The table lists the minimum direct gaps of 14 crystals that contain silicon, calculated with TPSS in Quantum ESPRESSO 7.5. The crystal structures had been relaxed with PBEsol beforehand. Unlike the other columns, the mean atomic mass is fixed by the chemical formula.

| crystal | structure | minimum direct gap (eV) | mean atomic mass (u) |
|---|---|---|---|
| Li2SiO3 | Cmc2_1 | 5.839 | 14.99 |
| SiO2 | I4_1/amd | 7.251 | 20.03 |
| SiC | P3m1 | 2.965 | 20.05 |
| SiC | wurtzite | 4.141 | 20.05 |
| MgSiN2 | I-42d | 3.784 | 20.10 |
| Na2SiO3 | Cmc2_1 | 4.699 | 20.34 |
| TiSi3C4 | P3m1 | 1.449 | 22.52 |
| K2SiO3 | Cmc2_1 | 4.504 | 25.71 |
| Zr3Si3N8 | R3 | 2.591 | 33.57 |
| ZrSiC2 | P6_3mc | 0.884 | 35.83 |
| FeSi | P2_13 | 0.209 | 41.97 |
| HfSiO4 | Cmmm | 2.120 | 45.10 |
| HfSiC2 | Cm | 0.885 | 57.65 |
| RuSi | P2_13 | 0.360 | 64.58 |

In the table, SiO2 has the largest minimum direct gap, at 7.251 eV, and FeSi has the smallest minimum direct gap, at 0.209 eV. In most cases, a crystal whose minimum direct gap is larger has a lower mean atomic mass. K2SiO3 and SiC (P3m1) run against this tendency. K2SiO3 has the larger minimum direct gap, 4.504 eV against 2.965 eV, but its mean atomic mass, 25.71 u, is higher than the 20.05 u of SiC (P3m1). Mean minimum direct gap: 4.883 eV for the 5 crystals that contain oxygen, 1.919 eV for the rest. With minimum direct gap values of 0.884 eV and 0.885 eV, ZrSiC2 and HfSiC2 are nearly alike in this respect, yet their mean atomic mass is 35.83 u and 57.65 u, respectively.